# Band gap, electron affinity and ionisation energy of films that contain sulfur

This table covers 13 films that contain sulfur. For each crystal it gives band gap, electron affinity and ionisation energy. The values come from PBE calculations run in GPAW. PBEsol was used for an earlier relaxation of the crystal structures.

| crystal | crystal structure | film | band gap (eV) | electron affinity (eV) | ionisation energy (eV) |
|---|---|---|---|---|---|
| Hg2TeS(11-20) | P3m1 | 4.4 Å | 1.7 | 3.5 | 5.21 |
| SnS(010) | Pnma | 4.0 Å | 1.2 | 3.9 | 5.13 |
| ScAgS2(11-20) | R3m | 7.4 Å | 1.7 | 4.0 | 5.66 |
| CaSO4(110) | F-43m | 6.0 Å | 5.1 | 2.3 | 7.41 |
| Si2CSO(010) | Cc | 9.3 Å | 2.0 | 3.9 | 5.97 |
| ZnGaPS(11-20) | R3m | 7.6 Å | 2.0 | 3.7 | 5.73 |
| CaPbS2(11-20) | R-3m | 8.1 Å | 1.9 | 2.5 | 4.41 |
| Zn2CdHgS4(11-20) | P3m1 | 9.8 Å | 1.6 | 4.2 | 5.79 |
| Hg2SeS(010) | Cm | 10.6 Å | 0.8 | 4.7 | 5.42 |
| Zn2TeS(11-20) | P3m1 | 6.1 Å | 2.2 | 3.4 | 5.60 |
| LiScS2(11-20) | P-6m2 | 8.7 Å | 1.6 | 3.5 | 5.10 |
| BiSI(010) | Pnma | 4.2 Å | 2.4 | 3.7 | 6.11 |
| Zn5Si5C5S3O2(11-20) | – | 8 Å, O at the surface | 0.5 | 4.0 | 4.49 |

As a rule, the band gap is larger in crystals whose ionisation energy is higher. The tendency does not hold for every pair. For Hg2SeS(010), the ionisation energy is higher than for CaPbS2(11-20) (5.42 eV and 4.41 eV), but the band gap is smaller (0.8 eV and 1.9 eV). Of all crystals in the table, CaSO4(110) has the highest ionisation energy, with 7.41 eV. CaPbS2(11-20) has the lowest, with 4.41 eV.